The table below lists the Fermi velocity and density of states near the Fermi level of 13 crystals that contain cadmium, calculated with PBE in FLEUR MaX-R8.1. All structures were relaxed with PBEsol before these calculations were carried out. The mean atomic mass in the table is not a result of the calculations but follows directly from the formula.

| crystal | mean Fermi velocity (×10⁵ m/s) | DOS within 0.2 eV of the Fermi level (states/eV per atom) | mean atomic mass (u) |
|---|---|---|---|
| Cd2AgAu (Heusler) | 14.6 | 0.246 | 132 |
| CdSi2 (R-3m) | 11.3 | 0.280 | 56 |
| Cd2TeSe (P4/mmm) | 4.8 | 0.299 | 108 |
| LiCdAg2 (Heusler) | 11.9 | 0.299 | 84 |
| LiCdAg2 (P4/mmm) | 10.3 | 0.306 | 84 |
| AlCd (R-3m) | 14.0 | 0.353 | 70 |
| ZnCd (CsCl type) | 14.3 | 0.365 | 89 |
| Cd3Ni (Cu3Au type) | 9.1 | 0.406 | 99 |
| CaCd2 (I4/mmm) | 7.8 | 0.426 | 88 |
| InCdPtPb (F-43m) | 9.6 | 0.510 | 157 |
| LaCdCuPd (F-43m) | 5.5 | 0.531 | 105 |
| ZrCd (P4/nmm) | 3.7 | 0.702 | 102 |
| GdCd (CsCl type) | 3.1 | 1.054 | 135 |

Density of states near the Fermi level and Fermi velocity run roughly against each other: the crystals with a higher density of states near the Fermi level mostly have a lower Fermi velocity. An exception is found for InCdPtPb and Cd2TeSe: InCdPtPb has the higher density of states near the Fermi level of the two (0.510 states/eV per atom against 0.299 states/eV per atom), yet its Fermi velocity is higher (9.6 ×10⁵ m/s against 4.8 ×10⁵ m/s). The same is seen when ZnCd is compared with CdSi2. Although the density of states near the Fermi level of ZnCd is higher (0.365 states/eV per atom vs. 0.280 states/eV per atom), the Fermi velocity of ZnCd is higher, at 14.3 ×10⁵ m/s compared with 11.3 ×10⁵ m/s for CdSi2. The lowest Fermi velocity is obtained for GdCd (3.1 ×10⁵ m/s) and the highest Fermi velocity for Cd2AgAu (14.6 ×10⁵ m/s). Averaged over the 3 crystals that contain silver, the Fermi velocity comes to 12.3 ×10⁵ m/s, while the other crystals give a mean of 8.3 ×10⁵ m/s.